In this exercise we work with 9 crystals that contain bromine, whose bulk modulus and transverse speed of sound were computed at the PET-OMat-S+D3(BJ) level in UPET. Mean atomic masses need no calculation of this kind, since they follow from the formula.

| crystal | bulk modulus (GPa) | mean atomic mass (u) | transverse speed of sound (km/s) |
|---|---|---|---|
| BaSbBr (Fdd2) | 26.1 | 113 | 1.401 |
| SrBiBrO2 (Cmcm) | 44.6 | 82 | 2.146 |
| Cs2V2I3Br3 (P-6m2) | 14.5 | 99 | 1.193 |
| Rb2SnBr6 (Fm-3m) | 14.8 | 85 | 1.270 |
| Cs2SnBr6 (Fm-3m) | 11.4 | 96 | 1.124 |
| RbKIBr (P4/mmm) | 13.2 | 83 | 1.406 |
| K2SnBr6 (Fm-3m) | 15.3 | 75 | 1.375 |
| Mg2AsBr (R3m) | 29.1 | 51 | 1.817 |
| KAgBr2 (P4/mmm) | 25.6 | 77 | 1.496 |

Of all entries, SrBiBrO2 shows the highest bulk modulus (44.6 GPa), while Cs2SnBr6 shows the lowest (11.4 GPa). Next, set transverse speed of sound against bulk modulus. On the whole, the crystals with a higher transverse speed of sound are those with a higher bulk modulus.

RbKIBr runs against this trend. Its transverse speed of sound is higher than that of Rb2SnBr6 (1.406 km/s against 1.270 km/s), yet its bulk modulus is lower (13.2 GPa against 14.8 GPa). Along K2SnBr6 15.3 GPa, Rb2SnBr6 14.8 GPa, Cs2SnBr6 11.4 GPa, where one element moves down its group, the bulk modulus goes down with each step. Among the crystals, 3 contain tin. Their mean bulk modulus is 13.8 GPa, while that of the others is 25.5 GPa.